Summary of lattice parameter a and density for crystals of space group P3m1 that contain selenium

Below are 17 crystals of space group P3m1 that contain selenium. Their lattice parameter a and density were calculated using PBE as implemented in the unnamed plane-wave code. The mean atomic mass is not a calculated result but follows from the formula.

| crystal | a (Å) | density (g/cm³) | mean atomic mass (u) |
|---|---|---|---|
| FeCuSeO | 3.4809 | 5.67 | 53.59 |
| Zn4SeS3 | 3.8973 | 4.32 | 54.58 |
| MgZrSeC | 3.9562 | 3.84 | 51.63 |
| MgZn2SeS2 | 3.9691 | 3.71 | 49.69 |
| GaCuSe2 | 4.0229 | 5.26 | 72.80 |
| Mg3SeS2 | 4.1023 | 2.46 | 36.00 |
| ZnPbSe2 | 4.1353 | 5.79 | 107.63 |
| Zn2CdSe3 | 4.1473 | 5.20 | 80.01 |
| BeCdTeSe | 4.1632 | 5.23 | 82.00 |
| ZnCdSe2 | 4.2055 | 5.24 | 83.93 |
| CaZrSeC | 4.2580 | 3.49 | 55.57 |
| MgCdSe2 | 4.3205 | 4.32 | 73.66 |
| ZnSn2Te2Se | 4.3255 | 5.73 | 106.16 |
| MgPbSe2 | 4.3319 | 4.90 | 97.36 |
| CdSn2Te2Se | 4.3969 | 6.36 | 114.00 |
| HgSn2Te2Se | 4.4075 | 7.16 | 128.70 |
| HgPbTeSe | 4.7309 | 6.52 | 153.59 |

- The largest lattice parameter a belongs to HgPbTeSe (4.7309 Å), the smallest lattice parameter a to FeCuSeO (3.4809 Å).
- On the whole, the mean atomic mass is higher where the lattice parameter a is larger.
- The tendency does not hold for MgCdSe2 against ZnPbSe2: the lattice parameter a is larger for MgCdSe2 (4.3205 Å against 4.1353 Å), whereas its mean atomic mass is lower (73.66 u against 107.63 u).
- The lattice parameter a increases step by step along ZnSn2Te2Se 4.3255 Å, CdSn2Te2Se 4.3969 Å, HgSn2Te2Se 4.4075 Å, in which only one element changes down its group.

PBE typically overestimates volumes slightly, and the densities are correspondingly a little too low.